This entry records the formation energy and transverse speed of sound of 18 crystals that contain lithium. The values came from LDA calculations run in GPAW 26.7.0. Unlike the other columns, the mean atomic mass followed directly from the formula.

```json
[
  {"crystal": "Li6H5F (C2/m)", "formation energy (eV/atom)": -0.953, "mean atomic mass (u)": 5, "transverse speed of sound (km/s)": 6.328},
  {"crystal": "Li3HF2 (C2/c)", "formation energy (eV/atom)": -2.245, "mean atomic mass (u)": 10, "transverse speed of sound (km/s)": 5.015},
  {"crystal": "NaLi2P (Heusler)", "formation energy (eV/atom)": -0.608, "mean atomic mass (u)": 17, "transverse speed of sound (km/s)": 4.109},
  {"crystal": "LiAlS2 (R-3m)", "formation energy (eV/atom)": -1.391, "mean atomic mass (u)": 25, "transverse speed of sound (km/s)": 4.412},
  {"crystal": "NaLi2As (Heusler)", "formation energy (eV/atom)": -0.640, "mean atomic mass (u)": 28, "transverse speed of sound (km/s)": 3.171},
  {"crystal": "Li2Se (antifluorite)", "formation energy (eV/atom)": -1.294, "mean atomic mass (u)": 31, "transverse speed of sound (km/s)": 3.063},
  {"crystal": "LiZn (Fd-3m)", "formation energy (eV/atom)": -0.217, "mean atomic mass (u)": 36, "transverse speed of sound (km/s)": 2.715},
  {"crystal": "LiZrSiP (P4/nmm)", "formation energy (eV/atom)": -0.959, "mean atomic mass (u)": 39, "transverse speed of sound (km/s)": 4.575},
  {"crystal": "Li2ZnSnS4 (I-42m)", "formation energy (eV/atom)": -0.983, "mean atomic mass (u)": 41, "transverse speed of sound (km/s)": 2.407},
  {"crystal": "Na2LiY3S6 (C2/m)", "formation energy (eV/atom)": -2.004, "mean atomic mass (u)": 43, "transverse speed of sound (km/s)": 3.168},
  {"crystal": "BaSr3Li4P4 (C2/m)", "formation energy (eV/atom)": -1.025, "mean atomic mass (u)": 46, "transverse speed of sound (km/s)": 3.309},
  {"crystal": "LiAgS (Cmcm)", "formation energy (eV/atom)": -0.661, "mean atomic mass (u)": 49, "transverse speed of sound (km/s)": 1.448},
  {"crystal": "LiAlSn (half-Heusler)", "formation energy (eV/atom)": -0.234, "mean atomic mass (u)": 51, "transverse speed of sound (km/s)": 2.961},
  {"crystal": "LiMgRhSn (F-43m)", "formation energy (eV/atom)": -0.570, "mean atomic mass (u)": 63, "transverse speed of sound (km/s)": 2.693},
  {"crystal": "CsLiSe (P4/nmm)", "formation energy (eV/atom)": -1.266, "mean atomic mass (u)": 73, "transverse speed of sound (km/s)": 1.784},
  {"crystal": "CaLiBi (half-Heusler)", "formation energy (eV/atom)": -0.770, "mean atomic mass (u)": 85, "transverse speed of sound (km/s)": 1.734},
  {"crystal": "LiIn2AgTe4 (I-4)", "formation energy (eV/atom)": -0.399, "mean atomic mass (u)": 107, "transverse speed of sound (km/s)": 1.533},
  {"crystal": "LiAuSn2 (P-3m1)", "formation energy (eV/atom)": -0.349, "mean atomic mass (u)": 110, "transverse speed of sound (km/s)": 1.456}
]
```

Crystals with a higher transverse speed of sound mostly had a lower mean atomic mass. BaSr3Li4P4 and LiZn were one exception. Although BaSr3Li4P4 had the higher transverse speed of sound (3.309 km/s, against 2.715 km/s for LiZn), its mean atomic mass of 46 u was higher than the 36 u of LiZn. The transverse speed of sound was highest for Li6H5F (6.328 km/s) and lowest for LiAgS (1.448 km/s).